### Computed volume per atom, formation energy and band gap for crystals that contain oxygen

For 8 crystals that contain oxygen, the table gives the volume per atom, formation energy and band gap obtained from PW91 calculations in SIESTA. Unlike the other columns, the mean atomic mass comes from the formula rather than from the calculations.

| crystal | structure | mean atomic mass (u) | volume per atom (Å³) | formation energy (eV/atom) | band gap (eV) |
|---|---|---|---|---|---|
| CO2 | P6_222 | 14.67 | 8.323 | -0.6024 | 5.891 |
| TaPO5 | P4/nmm | 41.70 | 12.146 | -2.6133 | 3.691 |
| La2Ti2O7 | Fd-3m | 44.14 | 13.152 | -3.3981 | 2.833 |
| AlGaO3 | Cm | 28.94 | 10.329 | -2.4382 | 2.783 |
| Y2TaSbO8 | P2 | 50.71 | 12.732 | -2.9499 | 2.739 |
| SrCaTi2O6 | P4/mmm | 31.94 | 11.962 | -3.3146 | 1.815 |
| CuO | P4_2/mmc | 39.77 | 11.207 | -0.5898 | 0.000 |
| Ba2YTi3O8 | P4/mmm | 45.37 | 13.109 | -3.1893 | 0.000 |

Where the mean atomic mass is higher, the volume per atom is usually larger too. An exception is Y2TaSbO8 against La2Ti2O7: Y2TaSbO8 has the higher mean atomic mass of the two (50.71 u against 44.14 u), yet its volume per atom of 12.732 Å³ is smaller than that of La2Ti2O7 (13.152 Å³). Among these crystals, La2Ti2O7 has the largest volume per atom, at 13.152 Å³, while CO2 has the smallest, at 8.323 Å³.